### Crystals of three elements compared by elastic constant C44, Young's modulus and Poisson's ratio

This table holds 9 crystals of three elements. Each row gives the elastic constant C44, Young's modulus and Poisson's ratio, calculated with MACE-MPA-0 in MACE 0.3.16.

```
crystal            C44 (GPa)  Young's modulus (GPa)  Poisson's ratio
Hf5GeN8 (F-43m)        111.0                    247             0.30
AlGaRu2 (P4/mmm)       104.1                    268             0.27
MgCo6Si6 (P6/mmm)       74.7                    234             0.28
CoCuMo6 (Pm-3)          70.4                    244             0.34
Ni3IrSi4 (R3)           63.5                    168             0.36
GaFe3O6 (R3)            56.6                    164             0.32
Sn5Te4Se (I4/mmm)       10.8                     51             0.28
GdNi3B (Pm-3m)           5.7                     64             0.42
Cs2PbCl6 (Fm-3m)         4.6                     13             0.25
```

The Young's modulus of AlGaRu2 is 268 GPa. This is the highest value here. The lowest value belongs to Cs2PbCl6, at 13 GPa. Crystals with a higher elastic constant C44 mostly have a higher Young's modulus as well. An exception is Hf5GeN8 against AlGaRu2: Hf5GeN8 has the higher elastic constant C44 of the two (111.0 GPa against 104.1 GPa), yet its Young's modulus of 247 GPa is lower than that of AlGaRu2 (268 GPa).